Below are 16 crystals of space group F-43m with their band gaps, as calculated using SIESTA 5.4.2 with revPBE. Before these calculations, all structures were relaxed using PBEsol. Mean atomic mass in the table comes from the chemical formula, not from the calculations.

```
crystal	mean atomic mass (u)	band gap (eV)
MgZnAl4O8	23.3	4.68
BaSrZrSnO6	53.1	4.31
MgSc4ZnO8	28.4	3.76
TiSi4GeN8	24.6	3.13
HfSi4GeN8	34.0	3.09
MgZnGa4O8	35.5	3.06
ZrSi4GeN8	27.7	2.97
LaTiAlPbO6	51.7	2.58
Si4GePbN8	36.0	1.98
MnNiRhGe	72.3	0.00
MnCoNiGe	61.3	0.00
MnNiPdGe	73.2	0.00
MnNiRhSn	83.8	0.00
Fe2NiSi	49.6	0.00
CoCuAgMo	81.6	0.00
CoCuRh4O8	47.3	0.00
```

By and large, band gap decreases as mean atomic mass increases across these crystals. Against the tendency, BaSrZrSnO6 shows a higher mean atomic mass than ZrSi4GeN8 (53.1 u vs. 27.7 u), while its band gap is larger (4.31 eV vs. 2.97 eV). The 5 crystals that contain nickel have a mean band gap of 0.00 eV. The others average 2.69 eV.